What follows is a table of 6 crystals that contain nitrogen. The formation energy and elastic constant C12 given for each were calculated in the unnamed code with PBEsol.

\begin{tabular}{lrr}
\hline
crystal & formation energy (eV/atom) & C12 (GPa) \\
\hline
YSc2InN4 (I4/mmm) & -1.37 & 100.7 \\
VW2N3 (P-6m2) & -0.69 & 182.4 \\
WMo7N8 (P3m1) & -0.58 & 208.6 \\
ZrHf2TaN4 (I-4m2) & -1.68 & 115.8 \\
Zr2HfNbN4 (I-4m2) & -1.73 & 115.1 \\
Sc3ZrN4 (Pm-3m) & -2.09 & 104.6 \\
\hline
\end{tabular}

The formation energy tends to follow the elastic constant C12. Crystals whose elastic constant C12 is higher mostly show a higher formation energy, though not in every case. One departure from the rule is found in Zr2HfNbN4, whose elastic constant C12 of 115.1 GPa is higher than the 100.7 GPa of YSc2InN4, while its formation energy of -1.73 eV/atom is lower than the -1.37 eV/atom of YSc2InN4.